**Change in volume per atom, distance to the site's neighbours and gap between filled and empty levels across point defects in crystals that contain tantalum**

Using the unnamed code with PBEsol, we obtained the change in volume per atom, distance to the site's neighbours and gap between filled and empty levels of 10 point defects in crystals that contain tantalum, listed in the table below.

```
crystal     crystal structure                      defect  change in volume (%)  mean distance to neighbours (Å)  gap between filled and empty levels (eV)
Ta2NiO6              P4_2/mnm  Cr-doped, cell of 36 atoms                  -0.1                           2.0021                                     0.000
TaInO4                   P2/c                     6.25% H                   0.8                           2.0917                                     0.000
K2TaSbO6                Fm-3m   F-doped, cell of 40 atoms                   2.5                           2.1215                                     0.000
TaNbP2                   Imm2   S-doped, cell of 36 atoms                  -0.1                           2.5134                                     0.000
Ta3VO10                    Pm                        5% F                   0.8                           2.0642                                     0.043
K3TaO8                  I-42m  Ti-doped, cell of 48 atoms                  -0.5                           1.9914                                     0.095
Ta3NbN4O4                  Cm                     8.33% C                   0.6                           1.9952                                     0.251
TaBiO4                    P-1  Se-doped, cell of 24 atoms                   5.3                           2.5390                                     1.907
Ba3SrTa2O9             P6_3/m  Se-doped, cell of 30 atoms                   2.8                           2.7796                                     2.152
ScTaO4                   P2/c   Y-doped, cell of 24 atoms                   2.3                           2.2301                                     4.166
```

Se-doped TaBiO4 reaches the largest change in volume per atom in the table (5.3 %), while Ti-doped K3TaO8 has the smallest (-0.5 %). The table shows a tendency for the distance to the site's neighbours to rise along with the change in volume per atom. Compare TaInO4 with 6.25% H and S-doped TaNbP2: the change in volume per atom is 0.8 % for TaInO4 with 6.25% H and -0.1 % for S-doped TaNbP2, while the distance to the site's neighbours is 2.0917 Å and 2.5134 Å. Against the tendency, the distance to the site's neighbours of TaInO4 with 6.25% H is smaller.